# Table of band gaps for crystals that contain gallium

The table holds calculated band gaps. It covers 15 crystals that contain gallium. The calculations used r2SCAN+D4 in the unnamed code. A relaxation with PBE+D3(BJ) preceded these calculations. The mass column needs no calculation. The formula fixes it.

| crystal | mean atomic mass (u) | band gap (eV) |
|---|---|---|
| GaSb3Te2Se4 (Cm) | 101 | 0.177 |
| GaTlSeS (P-6m2) | 96 | 0.441 |
| GaAuSeS (P-6m2) | 94 | 0.000 |
| GaIn3Se4 (P3m1) | 91 | 0.745 |
| GaInSe2 (Pm) | 86 | 0.909 |
| Ga4TeSe3 (P3m1) | 80 | 0.909 |
| Ga4TeSe2S (P3m1) | 75 | 1.002 |
| GaInSeS (P-6m2) | 74 | 1.023 |
| GaAgSeS (P-6m2) | 72 | 0.000 |
| Ga8Te2Se3S3 (P3m1) | 72 | 0.572 |
| Ga8Se7S (Cm) | 71 | 1.339 |
| Ga6Se5S (Cm) | 70 | 1.410 |
| Ga8Te2SeS5 (P3m1) | 66 | 0.523 |
| Ga4TeS3 (P3m1) | 63 | 0.500 |
| NaGaSeS (P-6m2) | 51 | 0.000 |

GaAgSeS and Ga8Se7S have nearly the same mean atomic mass: 72 u and 71 u. Their band gap differs clearly: 0.000 eV and 1.339 eV. Sorting by mean atomic mass gives no clear order in the band gap.